For 13 sheets that contain tungsten, we worked out the band gap and electron affinity. The method was HSE06, and the program was VASP. The table shows the values. Before these calculations, the structures had been relaxed with a different method, PBE+D3(BJ).

| crystal | form | band gap (eV) | electron affinity (eV) |
|---|---|---|---|
| W2TeSe3 | 2 layers | 1.52 | 3.3 |
| Cu2WS4 | 2 layers | 2.41 | 4.0 |
| WMoSe4 | 4 layers | 1.41 | 3.9 |
| WSe2 | 4 layers | 1.53 | 3.7 |
| WS3 | single layer | 1.68 | 4.5 |
| WMoTe2Se2 | single layer | 1.79 | 3.4 |
| WMo2S6 | single layer | 2.21 | 4.0 |
| WMoTe4 | single layer | 1.65 | 3.4 |
| WMoS4 | 3 layers | 1.59 | 4.1 |
| WMoO4 | 3 layers | 1.52 | 5.4 |
| W3MoS8 | single layer | 2.46 | 3.7 |
| WMo3S8 | single layer | 2.40 | 3.9 |
| WS2 | 3 layers | 1.72 | 3.8 |

The band gap is largest for W3MoS8, at 2.46 eV. It is smallest for WMoSe4, at 1.41 eV. We see no clear link between the band gap and the electron affinity here.